### Computed shear modulus and formation energy across crystals that contain iron

For each of 9 crystals that contain iron, the table gives the shear modulus and formation energy as calculated with PET-OMat-S in UPET.

```
crystal,structure,shear modulus (GPa),formation energy (eV/atom)
Al8FeRuOs2,Pm,82,-0.4524
Fe7Si4,P-6m2,63,-0.2702
Cr3FeAs4,P2/m,42,-0.1353
FePd3,Cu3Au type,66,-0.1086
FePd2Pt,Pmmm,80,-0.0993
FePd3B4,Pm,65,-0.0508
MnFeNi2,Pmmm,60,-0.0253
MnFe2Co,P-6m2,127,0.0436
MnFe2Co,P2/m,80,0.0491
```

Values of formation energy range from -0.4524 eV/atom for Al8FeRuOs2 to 0.0491 eV/atom for MnFe2Co (P2/m). No clear link between the shear modulus and the formation energy appears in these data. Splitting the table, the 3 crystals that contain manganese give a mean formation energy of 0.0225 eV/atom, and the rest give -0.1861 eV/atom.